**Crystals of four elements: elastic constant C12 and minimum optical phonon frequency**

The elastic constant C12 and minimum optical phonon frequency shown here for 10 crystals of four elements were not measured but calculated, with PBE as implemented in GPAW.

```
crystal      structure  C12 (GPa)  min. optical phonon at Γ (cm⁻¹)
Li2AlGaGe2         R3m      22.83                            67.81
Hg4TeSe2S         P3m1      34.81                            17.77
Ag2SnAs2S6         P-3      36.31                            45.68
SrAlCdSi2         P3m1      39.04                            73.58
AlInBAs3          P3m1      43.10                            46.29
KAg2PS4          I-42m      43.81                            23.18
SrTi2SnO6        Fm-3m     109.88                          −169.79
Ti3Pt3SiGe2       P3m1     115.36                            69.04
CdMoSnO6          P312     120.14                           −33.78
TiNiWMo          F-43m     181.32                           139.88
```

The highest elastic constant C12 in the table was found for TiNiWMo (181.32 GPa), the lowest for Li2AlGaGe2 (22.83 GPa). The values in the table gave no indication that the minimum optical phonon frequency depended on the elastic constant C12 in a systematic way. Among the crystals in the table, 3 contain titanium. Their mean elastic constant C12 was 135.52 GPa, while that of the others was 48.58 GPa.

Where a frequency in the table appeared as a negative number, it stood for an imaginary frequency, and the structure was therefore not stable in that form.